## A table of formation energy and density of states near the Fermi level for crystals of space group Pm that contain phosphorus

Calculations with Quantum ESPRESSO at the PBE level supply the formation energy and density of states near the Fermi level of the 8 crystals of space group Pm that contain phosphorus assembled in the table. The mean atomic mass comes straight from the formula. It is not an output of the calculations.

| crystal | formation energy (eV/atom) | DOS within 0.2 eV of the Fermi level (states/eV per atom) | mean atomic mass (u) |
|---|---|---|---|
| Ga3InSb2P2 | −0.16 | 0.046 | 78.7 |
| AlGa2BiP4 | −0.20 | 0.088 | 62.4 |
| InB3Sb2P2 | 0.16 | 0.293 | 56.6 |
| AlGa2AuP4 | −0.25 | 0.317 | 60.9 |
| Ta2NbMoP4 | −0.79 | 0.325 | 84.3 |
| Ta2VMoP4 | −0.76 | 0.388 | 79.1 |
| TiAlGa2P4 | −0.43 | 0.423 | 42.3 |
| Ta2WMoP4 | −0.66 | 0.467 | 95.7 |

Now compare density of states near the Fermi level and formation energy. Crystals with a higher density of states near the Fermi level mostly have a lower formation energy. This is a tendency, not a strict rule. The trend does not hold for every pair. Compare TiAlGa2P4 with Ta2NbMoP4. The density of states near the Fermi level of TiAlGa2P4 is 0.423 states/eV per atom, that of Ta2NbMoP4 is 0.325 states/eV per atom. But the formation energy of TiAlGa2P4 is higher, at −0.43 eV/atom against −0.79 eV/atom. Now group the crystals. Take the 3 that contain molybdenum. Their formation energy averages −0.74 eV/atom. For the rest, the average is −0.18 eV/atom.

Not all of these crystals may be possible to make. Calculations of this kind do not show it, and some exist only on paper.